The following data cover 19 crystals that contain nitrogen. Their refractive index and band gap were calculated with r2SCAN, using the unnamed plane-wave code. Before these calculations, the crystal structures were relaxed with PBE. The mean atomic mass is not a calculated result but follows from the formula.

```
crystal	structure	long-wavelength refractive index	band gap (eV)	mean atomic mass (u)
Si3Ge3N8	Imm2	2.388	2.568	30
Hf3Si3N8	Imm2	2.582	1.676	52
Hf3Ge3N8	R3	2.492	1.480	62
ScAlIn2N4	Cm	2.463	1.479	45
Si3N4	P6_3/m	2.008	4.904	20
Si5GeN8	Pm	2.040	4.447	23
AlN	wurtzite	2.059	4.671	20
Ga3PN2	Cmc2_1	2.724	2.051	45
Al5BN6	P31m	2.094	4.995	19
Hf3Ge3N8	P-6	2.334	1.899	62
ZrSi4GeN8	Pm	2.187	3.137	28
Al2BN3	Cmc2_1	2.109	5.257	18
Si2GeN4	Pm	2.071	4.009	26
BN	wurtzite	2.115	5.770	12
Si3Ge3N8	P-6	2.109	3.478	30
AlB5N6	P31m	2.119	5.733	14
YScAlInN4	Cm	2.435	2.042	41
GaN	wurtzite	2.364	2.117	42
Zr3Ge3N8	R3	2.579	1.506	43
```

Of the crystals listed, Ga3PN2 has the highest refractive index (2.724) and Si3N4 the lowest refractive index (2.008). On the whole, a larger band gap goes with a lower refractive index.

The tendency does not hold for BN and Si5GeN8. Here the crystal with the larger band gap, BN (5.770 eV against 4.447 eV), has the higher refractive index (2.115 against 2.040). The comparison of AlB5N6 with Si2GeN4 gives a further exception. The band gap is 5.733 eV for AlB5N6 and 4.009 eV for Si2GeN4, so AlB5N6 has the larger band gap, yet its refractive index of 2.119 is higher than the value of 2.071 for Si2GeN4. The mean refractive index is 2.469 for the 3 crystals that contain hafnium and 2.242 for the remainder.